Listed below are 13 crystals of three elements. For each, the elastic constant C13, maximum zone-centre phonon frequency without LO shift, Young's modulus and elastic constant C33 were obtained by calculation with SevenNet-0 in SevenNet 0.13.0.

```
crystal	C13 (GPa)	max. phonon at Γ, no LO shift (cm⁻¹)	Young's modulus (GPa)	C33 (GPa)
PdPtTe2 (P-3m1)	92.99	104.52	24.5	116.83
ScAuTe2 (R-3m)	40.73	198.13	32.2	132.02
Al3Sb2As (P3m1)	37.14	310.74	54.9	93.14
MnAl4Cu (I422)	66.12	313.86	58.5	111.30
VRuSi4 (P4/mmm)	95.08	369.53	138.7	232.16
Al4GaP5 (I-4)	68.04	392.73	81.1	110.72
Zr2Hf2C (P4/mmm)	77.19	464.76	104.0	226.24
MgCo7O8 (P3m1)	80.57	499.04	67.5	134.44
MgMnO2 (P3m1)	57.99	541.70	89.1	167.95
LuYO3 (R32)	99.93	575.79	167.3	181.78
TaNbN2 (P-62m)	214.01	603.35	394.4	758.43
YSc2N3 (P-3m1)	119.40	633.51	260.8	327.56
TaW2N3 (P-6m2)	203.39	657.86	259.7	848.24
```

- Crystals with a higher Young's modulus tend to have a higher maximum zone-centre phonon frequency without LO shift as well.
- A counterexample is provided by VRuSi4 and MgCo7O8. The Young's modulus is 138.7 GPa for VRuSi4 and 67.5 GPa for MgCo7O8, so that of VRuSi4 is higher. The maximum zone-centre phonon frequency without LO shift is 369.53 cm⁻¹ for VRuSi4 and 499.04 cm⁻¹ for MgCo7O8, so that of VRuSi4 is lower.
- Of the crystals listed, 3 contain nitrogen. Their mean maximum zone-centre phonon frequency without LO shift is 631.57 cm⁻¹, while that of the others is 377.08 cm⁻¹.
- The highest maximum zone-centre phonon frequency without LO shift in the table belongs to TaW2N3, with 657.86 cm⁻¹, and the lowest to PdPtTe2, with 104.52 cm⁻¹.